Calculated ionisation energy, electron affinity and minimum direct gap of films that contain phosphorus

For 10 films that contain phosphorus, the table gives the ionisation energy, electron affinity and minimum direct gap obtained from rev-vdW-DF2 calculations in CP2K. Before these calculations, all structures were relaxed with PBE.

```
crystal            crystal structure    film  ionisation energy (eV)  electron affinity (eV)  minimum direct gap (eV)
SrIn2P2(11-20)              P6_3/mmc   8.3 Å                     3.8                    3.50                    0.404
Ga5AsP4(010)                      Cm   3.9 Å                     5.5                    3.74                    1.996
AlInAsP(11-20)                  P3m1   4.1 Å                     5.7                    3.84                    1.986
GaP(10-10)                  wurtzite  10.1 Å                     5.3                    3.92                    1.490
AlBPN(11-20)                    P3m1   4.8 Å                     5.7                    4.18                    1.596
Al2InP3(100)                  Cmc2_1   6.0 Å                     5.9                    4.55                    1.658
InBP2(11-20)                     R3m   7.4 Å                     5.2                    4.55                    0.781
In5As3P2(11-20)                  R3m   6.5 Å                     5.2                    4.60                    0.835
Ga4InAs2P3(11-20)                R3m   6.0 Å                     5.3                    4.76                    0.648
RuP4(001)                        P-1  11.7 Å                     5.2                    4.95                    0.299
```

Of all entries, Ga5AsP4(010) shows the largest minimum direct gap and RuP4(001) the smallest, with 1.996 eV and 0.299 eV respectively. The minimum direct gap and the ionisation energy tend to rise together: crystals with a larger minimum direct gap mostly show a higher ionisation energy. An exception is Ga5AsP4(010) against Al2InP3(100): Ga5AsP4(010) has the larger minimum direct gap of the two (1.996 eV against 1.658 eV), yet its ionisation energy of 5.5 eV is lower than that of Al2InP3(100) (5.9 eV).